# Crystals that contain manganese and their calculated elastic constant C44 and maximum atomic spin moment

PBEsol calculations with the unnamed code were performed for 14 crystals that contain manganese, and the resulting elastic constant C44 and maximum atomic spin moment are given in the table.

<table>
<tr><th>crystal</th><th>C44 (GPa)</th><th>max. spin moment of an atom (μB)</th></tr>
<tr><td>TiMnF6 (R-3)</td><td>24</td><td>4.288</td></tr>
<tr><td>MnGaInTe4 (I-4)</td><td>20</td><td>4.239</td></tr>
<tr><td>Mn2FeC6N6 (P-31m)</td><td>54</td><td>4.226</td></tr>
<tr><td>MnPdSb (half-Heusler)</td><td>36</td><td>3.835</td></tr>
<tr><td>TiMnRh2 (Heusler)</td><td>108</td><td>3.656</td></tr>
<tr><td>MnFe2Pt5 (I4/mmm)</td><td>125</td><td>3.570</td></tr>
<tr><td>MnNi2Ge (Heusler)</td><td>90</td><td>3.222</td></tr>
<tr><td>MnFePdSi (F-43m)</td><td>99</td><td>3.110</td></tr>
<tr><td>Ba2MnCrO6 (P4/mmm)</td><td>132</td><td>2.580</td></tr>
<tr><td>SrMnTeO6 (P312)</td><td>43</td><td>2.491</td></tr>
<tr><td>MnCo5Ni2 (I4/mmm)</td><td>169</td><td>2.452</td></tr>
<tr><td>Mn2ZnO6 (P-31m)</td><td>58</td><td>1.921</td></tr>
<tr><td>MnAl2Ir (P4/mmm)</td><td>138</td><td>1.619</td></tr>
<tr><td>VMn2Si (Heusler)</td><td>160</td><td>0.484</td></tr>
</table>

Among the crystals listed, MnCo5Ni2 exhibits the highest elastic constant C44, at 169 GPa, while MnGaInTe4 exhibits the lowest, at 20 GPa. In most cases, the elastic constant C44 is lower where the maximum atomic spin moment is larger. An exception is provided by TiMnRh2 and SrMnTeO6: TiMnRh2 has the larger maximum atomic spin moment (3.656 μB against 2.491 μB), yet its elastic constant C44 is higher (108 GPa against 43 GPa). Although the maximum atomic spin moments of SrMnTeO6 and MnCo5Ni2 are almost equal, at 2.491 μB and 2.452 μB, their elastic constants C44 differ markedly, at 43 GPa and 169 GPa.